### Calculation results for crystals that contain gallium, band gaps

VASP was used with HSE03 to calculate the band gaps of 7 crystals that contain gallium. The table gives the results. The structures used here come from an earlier relaxation with PBE. The mean atomic mass is not a calculated result. It follows from the formula.

```
crystal            mean atomic mass (u)  band gap (eV)
GaAl3N4 (Pm)                       25.8           4.49
ScAlGa2N4 (Pm)                     33.4           3.60
AlGa5N6 (P31m)                     38.3           3.14
AlGa3Sb2P2 (Amm2)                  67.7           0.69
AlGaInAs3 (P3m1)                   72.7           0.62
Ga2InAs2P (P3m1)                   72.5           0.39
Ga3As2N (I-4m2)                    62.2           0.00
```

Where the mean atomic mass is higher, the band gap is mostly smaller. AlGaInAs3 is an exception. Its mean atomic mass is higher than that of Ga3As2N, 72.7 u against 62.2 u. Yet its band gap is larger, 0.62 eV against 0.00 eV. Averaged over the 3 crystals that contain arsenic, the band gap is 0.34 eV. Averaged over the others, it is 2.98 eV. GaAl3N4 has the largest band gap in the table, at 4.49 eV. Ga3As2N has the smallest, at 0.00 eV. Whether all of these crystals can be made is not shown by such calculations. Some have never been more than hypothetical.